Below, the ionisation energy, electron affinity and minimum direct gap of 9 films with (001) faces are shown. These values were obtained from PBE calculations in CP2K 2026.2. Relaxation of the structures was done beforehand, with r2SCAN.

| crystal | crystal structure | film | ionisation energy (eV) | electron affinity (eV) | minimum direct gap (eV) |
|---|---|---|---|---|---|
| Ag2CO3(001) | P2_1/m | 9.8 Å | 6.239 | 5.13 | 1.269 |
| YN(001) | rock salt | 12.3 Å | 3.167 | 2.97 | 0.199 |
| NaBF4(001) | Cmcm | 3.4 Å | 9.079 | 1.55 | 7.814 |
| GeSnO4(001) | I4_1/a | 5.4 Å | 7.648 | 6.18 | 1.539 |
| HfO2(001) | Pnma | 6.5 Å | 7.038 | 3.03 | 4.210 |
| MgC2(001) | I4/mmm | 16.9 Å | 6.851 | 4.79 | 2.374 |
| Ag4WO4(001) | I4/mmm | 7.3 Å | 5.054 | 4.90 | 0.157 |
| CsI3(001) | Pnma | 10.5 Å | 5.700 | 3.83 | 1.873 |
| MgTiO3(001) | C2/m | 19.1 Å | 6.556 | 3.73 | 2.844 |

At the top of the range in ionisation energy stands NaBF4(001), with 9.079 eV. At the bottom stands YN(001), with 3.167 eV. When the crystals are compared, a larger minimum direct gap is usually matched by a higher ionisation energy. MgTiO3(001) is an exception. Its minimum direct gap is larger than that of GeSnO4(001) (2.844 eV against 1.539 eV). Yet its ionisation energy, 6.556 eV, is lower than that of GeSnO4(001), 7.648 eV.